Table: ionisation energy and minimum direct gap, films with (11-20) faces

Calculated ionisation energy and minimum direct gap for 12 films with (11-20) faces (HSE06@PBE, GPAW 26.7.0). These calculations use geometries relaxed earlier with r2SCAN.

```
crystal           crystal structure    film  ionisation energy (eV)  minimum direct gap (eV)
NaBiS2(11-20)                  R-3m  12.2 Å                    5.27                    2.398
AlGaInAs3(11-20)               P3m1   4.1 Å                    5.75                    2.455
Zn2CdSeS2(11-20)               P3m1   7.9 Å                    6.53                    2.830
MgZnSeS(11-20)                  R3m   6.0 Å                    6.66                    3.520
Ga3AlAs4(11-20)                P3m1   4.0 Å                    5.98                    2.579
Sn2TeSe(11-20)                 R-3m   8.7 Å                    4.79                    1.142
Zn2TeSe(11-20)                 P3m1   4.2 Å                    6.40                    3.597
GaInP2(11-20)                   R3m   4.0 Å                    5.96                    2.793
AlGa4As5(11-20)                 R3m   8.1 Å                    5.40                    2.012
Na2PdC2(11-20)                P-3m1   4.5 Å                    3.87                    2.314
ZnCdTe2(11-20)                 P3m1   8.8 Å                    5.84                    2.495
AlAs(11-20)                wurtzite  18.0 Å                    5.68                    2.333
```

The largest minimum direct gap in the table is that of Zn2TeSe(11-20) (3.597 eV), the smallest that of Sn2TeSe(11-20) (1.142 eV). There is a general tendency here for a larger minimum direct gap to go with a higher ionisation energy. Compare NaBiS2(11-20) with AlGa4As5(11-20): NaBiS2(11-20) has the larger minimum direct gap (2.398 eV against 2.012 eV) but the lower ionisation energy (5.27 eV against 5.40 eV).